The table lists the maximum atomic spin moment and density of states near the Fermi level of 9 films with (100) faces, calculated at the r2SCAN level with the unnamed plane-wave code. The geometries used here were obtained from an earlier relaxation with PBEsol.

\begin{tabular}{lrrrr}
\hline
crystal & crystal structure & film & max. spin moment of an atom (μB) & DOS within 0.2 eV of the Fermi level (states/eV per atom) \\
\hline
CaMnBi2(100) & P4/nmm & 9.0 Å & 3.695 & 0.59 \\
NaMnP(100) & P4/nmm & 11.1 Å & 3.080 & 0.46 \\
MnFeB2(100) & – & 7 Å, Fe at the surface & 2.900 & 0.51 \\
Co2Si(100) & Pnma & 9.6 Å & 1.911 & 0.68 \\
FeP(100) & Pnma & 10.2 Å & 1.871 & 0.58 \\
CoRuSiGe(100) & P2\_1 & 4.6 Å & 1.221 & 0.66 \\
PaPbSb(100) & – & 9 Å, Pb at the surface & 1.172 & 1.02 \\
VO2(100) & P4\_2/mnm & 4.5 Å & 0.820 & 0.33 \\
ThCo2Si2(100) & I4/mmm & 8.0 Å & 0.000 & 0.51 \\
\hline
\end{tabular}

The present results reveal no clear association between density of states near the Fermi level and maximum atomic spin moment. A similar density of states near the Fermi level does not imply a similar maximum atomic spin moment, as the case of CaMnBi2(100) (0.59 states/eV per atom, 3.695 μB) and FeP(100) (0.58 states/eV per atom, 1.871 μB) shows.